Listed below are 15 sheets that contain bismuth with their ionisation energy, electron affinity and band gap, calculated in GPAW 26.7.0 at the PBEsol+D3(BJ) level. Structural relaxation was done in advance, with PBE+D3(BJ).

| crystal | form | ionisation energy (eV) | electron affinity (eV) | band gap (eV) |
|---|---|---|---|---|
| LiBiCl4 | 3 layers | 7.4 | 4.694 | 2.73 |
| BiClO | single layer | 7.4 | 4.781 | 2.66 |
| LiBiBr4 | single layer | 7.0 | 4.545 | 2.44 |
| BiI3 | 2 layers | 6.1 | 3.766 | 2.37 |
| Bi2BrClO2 | 2 layers | 7.1 | 4.874 | 2.21 |
| Bi2TeSe2 | single layer | 5.7 | 4.592 | 1.13 |
| Bi4Sb2Te9 | single layer | 5.0 | 4.150 | 0.87 |
| Bi2Sb4Te6Se3 | single layer | 5.0 | 4.191 | 0.79 |
| BiSbS3 | single layer | 6.0 | 5.238 | 0.71 |
| CaBiS2F | single layer | 5.0 | 4.304 | 0.67 |
| Bi2Se2S | parallel, Se over S | 5.5 | 4.933 | 0.53 |
| Bi3SbTe6 | 2 layers | 4.9 | 4.479 | 0.46 |
| Bi2Sb2Te3S3 | 2 layers | 5.1 | 4.662 | 0.46 |
| BiSb3Te6 | 2 layers | 4.8 | 4.412 | 0.39 |
| BiSbSe3 | 2 layers | 5.2 | 4.865 | 0.36 |

Ordering the crystals by ionisation energy shows that the band gap is generally larger where the ionisation energy is higher. Compared with Bi4Sb2Te9, Bi2Se2S has a higher ionisation energy (5.5 eV against 5.0 eV) but a band gap that is smaller (0.53 eV against 0.87 eV). This pair runs against the tendency. Splitting the table gives 3 crystals that contain chlorine, with a mean band gap of 2.53 eV. The other crystals average 0.93 eV.